### Calculated elastic constant C33 and elastic constant C12 across crystals of three elements

We calculated the elastic constant C33 and elastic constant C12 of 6 crystals of three elements. The method was SevenNet-0, and the program was SevenNet. The results fill the table below.

```
crystal  structure  C33 (GPa)  C12 (GPa)
Ga2SbAs      P-4m2      71.52      26.24
Al4As3P       P3m1     132.34      54.12
CoCu6Ag     P4/mmm     144.61     112.72
TiMoGe         R3m     207.02     131.51
Ta3WMo2     P4/mmm     298.26     208.80
ZrHfN2      P4/mmm     476.21     248.23
```

Sort the crystals by elastic constant C33 or by elastic constant C12. Both ways give exactly the same order. The elastic constant C33 ranges from 71.52 GPa for Ga2SbAs up to 476.21 GPa for ZrHfN2.